Here are 12 crystals of space group R-3. Their band gap, volume per atom, density and formation energy were calculated with rev-vdW-DF2 in VASP 6.6.1.

\begin{tabular}{lrrrr}
\hline
crystal & band gap (eV) & volume per atom (Å³) & density (g/cm³) & formation energy (eV/atom) \\
\hline
TiW2Se6 & 0.0 & 20.7 & 7.918 & -0.585 \\
GePTe3 & 0.0 & 28.7 & 5.621 & 0.092 \\
SiSbS3 & 0.8 & 23.3 & 3.512 & -0.504 \\
MoSn2Se6 & 0.0 & 24.4 & 6.099 & -0.344 \\
GeSbTe3 & 0.0 & 32.4 & 5.916 & -0.082 \\
Zr2TiSe6 & 0.0 & 23.9 & 5.433 & -1.281 \\
MnPTe3 & 0.0 & 24.6 & 6.334 & 0.010 \\
Ag2ReCl6 & 0.5 & 22.8 & 4.983 & -0.646 \\
MoSn2S6 & 0.0 & 21.6 & 4.490 & -0.540 \\
VSn2Se6 & 0.0 & 23.9 & 5.880 & -0.415 \\
SnAsSe3 & 0.2 & 28.5 & 5.019 & -0.131 \\
CoPSe3 & 0.0 & 19.8 & 5.478 & -0.189 \\
\hline
\end{tabular}

Where the volume per atom is larger, the formation energy is mostly higher as well. Zr2TiSe6 breaks the pattern relative to CoPSe3, with a larger volume per atom (23.9 Å³ vs 19.8 Å³) but a lower formation energy (−1.281 eV/atom vs −0.189 eV/atom).

Averaged over the 3 crystals that contain tellurium, the volume per atom is 28.6 Å³, against 23.2 Å³ for the rest. The largest volume per atom belongs to GeSbTe3 (32.4 Å³) and the smallest to CoPSe3 (19.8 Å³).